This table gives work function, mean nearest-neighbour distance and surface energy for 10 films with (0001) faces. None of these values are measured. They come from PBE calculations carried out in SIESTA.

```
crystal	crystal structure	film	work function (eV)	mean nearest-neighbour distance (Å)	surface energy (J/m²)
Lu(0001)	hcp	10.9 Å	2.661	3.3524	1.27
Mg3Au(0001)	P6_3/mmc	4.3 Å	2.502	2.7982	0.94
Al(0001)	P6_3/mmc	11.8 Å	3.849	2.8344	0.90
In(0001)	R-3m	5.7 Å	3.737	3.3463	0.34
Cu(0001)	hcp	12.3 Å	4.679	2.5501	1.67
Re(0001)	P6_3/mmc	6.7 Å	4.875	2.7026	3.13
Zr3N2(0001)	R-3c	5.2 Å	4.027	2.1153	2.43
CuAu2(0001)	P-3m1	13.4 Å	4.821	2.6921	0.80
Rh3W(0001)	P6_3/mmc	6.5 Å	4.966	2.6396	2.59
Ti(0001)	hcp	7.0 Å	3.760	2.7968	2.16
```

The mean nearest-neighbour distance ranges from 2.1153 Å for Zr3N2(0001) to 3.3524 Å for Lu(0001). Crystals with a larger work function mostly have a smaller mean nearest-neighbour distance, though this is a tendency and not a strict rule. Compare Re(0001) with Zr3N2(0001). Although Re(0001) has the larger work function (4.875 eV versus 4.027 eV), its mean nearest-neighbour distance of 2.7026 Å is larger than the 2.1153 Å of Zr3N2(0001).